The mean nearest-neighbour distance, degree of spin polarisation near the Fermi level and density of crystals of space group I4/mmm

Using PBE as implemented in VASP, the mean nearest-neighbour distance, degree of spin polarisation near the Fermi level and density were computed for 9 crystals of space group I4/mmm. The table summarizes these values. While the other quantities were calculated, the mean atomic mass is obtained simply from the formula.

| crystal | mean atomic mass (u) | mean nearest-neighbour distance (Å) | degree of spin polarisation (%) | density (g/cm³) |
|---|---|---|---|---|
| BaMnPb2 | 151.67 | 3.14 | 3 | 7.5 |
| SrMnPb2 | 139.24 | 3.10 | 15 | 7.6 |
| CaMnPb2 | 127.35 | 3.09 | 30 | 7.8 |
| Fe2Pd3Pt2 | 117.30 | 2.67 | 28 | 13.4 |
| SmFe2Sb2 | 101.11 | 2.76 | 49 | 7.7 |
| GdFe2Ge2 | 82.84 | 2.50 | 52 | 8.4 |
| Fe2Ni5Ir | 74.67 | 2.54 | 37 | 10.6 |
| Fe4Pd | 65.96 | 2.51 | 66 | 8.6 |
| FeCo2Ni | 58.10 | 2.50 | 69 | 8.7 |

The highest degree of spin polarisation near the Fermi level in the table belongs to FeCo2Ni (69 %), while BaMnPb2 has the lowest (3 %). As a rule, though not without exceptions, the crystals whose degree of spin polarisation near the Fermi level is higher are those whose mean atomic mass is lower.

A case that does not fit is that of CaMnPb2 and Fe2Pd3Pt2. The degree of spin polarisation near the Fermi level is 30 % for CaMnPb2 and 28 % for Fe2Pd3Pt2, and the mean atomic mass is 127.35 u and 117.30 u, so the crystal with the higher degree of spin polarisation near the Fermi level here has the higher mean atomic mass. In the series CaMnPb2 30 %, SrMnPb2 15 %, BaMnPb2 3 %, only one element changes, moving down a group of the periodic table, and the degree of spin polarisation near the Fermi level falls at each step.